Birefringence, bulk modulus and effective hole mass of crystals that contain magnesium

The table below lists the birefringence, bulk modulus and effective hole mass of 6 crystals that contain magnesium. All values were calculated with PBE+D3(BJ) using VASP 6.6.1.

```
crystal            birefringence, extraordinary less ordinary index  bulk modulus (GPa)  hole mass (mₑ)
Li2MgO2 (P-3m1)                                                0.01               118.8             1.3
Mg3CdO4 (P-43m)                                                0.00               115.8             1.5
MgAl2Se2S2 (R-3m)                                             −0.08                38.7             1.0
MgCl2 (R-3m)                                                  −0.07                22.3             1.2
MgI2 (CdI2 type)                                              −0.12                17.9             0.7
Mg4I7Br (P3m1)                                                −0.11                17.6             0.7
```

There is a tendency in the table for the effective hole mass to be larger where the birefringence is higher. Li2MgO2 and Mg3CdO4 are one example that goes against this tendency. Li2MgO2 has the higher birefringence (0.01 against 0.00), but its effective hole mass is smaller: 1.3 mₑ against 1.5 mₑ. The birefringence of Li2MgO2, 0.01, is the highest in the table, while that of MgI2, -0.12, is the lowest.